I calculated the maximum gap near the Fermi level and substitution energy of 8 point defects in crystals that contain silicon with PBEsol, using SIESTA 5.4.2, and put the results in the table below.

| crystal | crystal structure | defect | max. gap near the Fermi level (eV) | substitution energy (eV) |
|---|---|---|---|---|
| TiSiC2 | P3m1 | Nb-doped, cell of 48 atoms | 0.47 | 1.002 |
| HfSi2SnO8 | I-4m2 | Ga-doped, cell of 36 atoms | 2.55 | 5.306 |
| Si5Ge3 | R3m | Ga-doped, cell of 32 atoms | 0.30 | 0.409 |
| Si | diamond | Ge-doped, cell of 32 atoms | 0.47 | 0.048 |
| VCoSi | I-4m2 | Hf-doped, −1% biaxial strain in the (001) plane, cell of 24 atoms | 0.40 | 0.406 |
| Si3Ge7 | R3m | P-doped, cell of 30 atoms | 0.21 | 0.616 |
| ZnSiN2 | R3m | Ga-doped, −1.6% biaxial strain in the (0001) plane, cell of 28 atoms | 1.10 | 0.913 |
| Si3N4 | P31c | Ga-doped, cell of 28 atoms | 4.52 | 3.751 |

Ga-doped HfSi2SnO8 has the highest substitution energy in the table at 5.306 eV, and Ge-doped Si has the lowest substitution energy at 0.048 eV. The substitution energy and the maximum gap near the Fermi level follow each other fairly well: a higher substitution energy mostly means a larger maximum gap near the Fermi level, with some exceptions. It doesn't hold for every pair. For P-doped Si3Ge7 I get a substitution energy of 0.616 eV and a maximum gap near the Fermi level of 0.21 eV, for Ge-doped Si a substitution energy of 0.048 eV and a maximum gap near the Fermi level of 0.47 eV, so P-doped Si3Ge7 has the higher substitution energy but its maximum gap near the Fermi level is smaller.

Each defect is neutral, and its energy assumes atoms are exchanged with the pure elements.